The table lists work function and density of states near the Fermi level for 10 films with (001) faces. All values were calculated at the PW91 level with Quantum ESPRESSO 7.5. Before these calculations, all structures had been relaxed with PBE.

<table>
<tr><th>crystal</th><th>crystal structure</th><th>film</th><th>work function (eV)</th><th>DOS within 0.2 eV of the Fermi level (states/eV per atom)</th></tr>
<tr><td>HfNbC2(001)</td><td>–</td><td>9 Å, Hf at the surface</td><td>3.5</td><td>0.277</td></tr>
<tr><td>GaAu(001)</td><td>–</td><td>13 Å, Ga at the surface</td><td>4.3</td><td>0.334</td></tr>
<tr><td>NbC(001)</td><td>–</td><td>9 Å, Nb at the surface</td><td>3.6</td><td>0.407</td></tr>
<tr><td>Na(001)</td><td>Pm-3n</td><td>7.5 Å</td><td>2.6</td><td>0.430</td></tr>
<tr><td>HfN(001)</td><td>rock salt</td><td>4.5 Å</td><td>2.8</td><td>0.475</td></tr>
<tr><td>TiCu2W(001)</td><td>–</td><td>12 Å, W at the surface</td><td>5.0</td><td>0.915</td></tr>
<tr><td>LaGa2Bi3(001)</td><td>–</td><td>10 Å, Ga at the surface</td><td>4.7</td><td>1.069</td></tr>
<tr><td>TiCu(001)</td><td>–</td><td>12 Å, Ti at the surface</td><td>4.2</td><td>1.150</td></tr>
<tr><td>HfTiMo2(001)</td><td>–</td><td>10 Å, Hf at the surface</td><td>3.4</td><td>1.182</td></tr>
<tr><td>TiMo(001)</td><td>–</td><td>10 Å, Ti at the surface</td><td>3.5</td><td>1.346</td></tr>
</table>

The work function ranges from 2.6 eV for Na(001) to 5.0 eV for TiCu2W(001). Knowing the density of states near the Fermi level tells little about the work function here. The mean work function is 3.2 eV for the 3 crystals that contain hafnium. It is 4.0 eV for all other entries.